Gap between filled and empty levels and change in volume per atom of point defects in crystals that contain oxygen

The table lists gap between filled and empty levels and change in volume per atom for 6 point defects in crystals that contain oxygen. All values were calculated with PBE in GPAW 26.7.0.

```
crystal    crystal structure                      defect  gap between filled and empty levels (eV)  change in volume (%)
Rb2PbO3               Cmc2_1  Sn-doped, cell of 36 atoms                                       1.4                  -1.0
Hf2SiGeO8                I-4  Ta-doped, cell of 24 atoms                                       0.5                  -0.8
In2Ge2O7                C2/m                     7.14% N                                       0.9                  -0.5
SiO2                      C2  Al-doped, cell of 24 atoms                                       0.2                   2.4
SiGe3O8                 P2/m                     6.25% F                                       0.0                   3.8
BaZr2PbO6               Pmm2                    8.33% Cl                                       0.0                   4.9
```

The mean gap between filled and empty levels is 0.2 eV over the 3 crystals that contain silicon. Over the others it is 0.8 eV. The gap between filled and empty levels mostly runs against the change in volume per atom. A larger change in volume per atom tends to mean a smaller gap between filled and empty levels. In2Ge2O7 with 7.14% N goes against this: its change in volume per atom is larger than that of Ta-doped Hf2SiGeO8 (-0.5 % against -0.8 %), yet its gap between filled and empty levels is larger (0.9 eV against 0.5 eV).